### Computed lattice parameter b, longitudinal speed of sound, Debye temperature and lattice parameter a for crystals of space group P1 that contain nitrogen

The 13 crystals of space group P1 that contain nitrogen in the table below were treated with MACE-MPA-0 in MACE, and their calculated lattice parameter b, longitudinal speed of sound, Debye temperature and lattice parameter a are listed.

```
crystal      b (Å)  longitudinal speed of sound (km/s)  elastic Debye temperature (K)  a (Å)
In6Sb2As2PN  7.435                                 3.9                            217  7.424
Ga5SbAs2N2   6.463                                 4.2                            282  5.350
ZrHf2Ge3N8   5.921                                 5.0                            372  5.885
Si2GePbN4O2  5.590                                 5.3                            407  5.189
Ta5NbCN2     5.370                                 5.6                            389  4.943
Ti3GeN4O2    5.804                                 5.6                            398  5.390
Ta4Nb2C2N    5.399                                 5.7                            394  4.944
Ta4Nb2CN2    5.377                                 5.8                            403  4.949
TiSi2GeN4O2  5.459                                 6.7                            547  5.076
YScAl2N4     6.231                                 7.3                            656  5.388
Sc2Al3InN6   5.770                                 7.5                            567  5.737
YSc2AlN4     6.457                                 8.1                            714  5.608
MgZn3Si4N8   5.295                                 8.7                            753  5.066
```

The largest lattice parameter b in the table is that of In6Sb2As2PN (7.435 Å), and the smallest is that of MgZn3Si4N8 (5.295 Å). In general, the lattice parameter a tends to be larger where the lattice parameter b is larger. Ga5SbAs2N2 and Sc2Al3InN6 depart from this pattern: with 6.463 Å against 5.770 Å, Ga5SbAs2N2 has the larger lattice parameter b, yet its lattice parameter a of 5.350 Å is smaller than the 5.737 Å found for Sc2Al3InN6.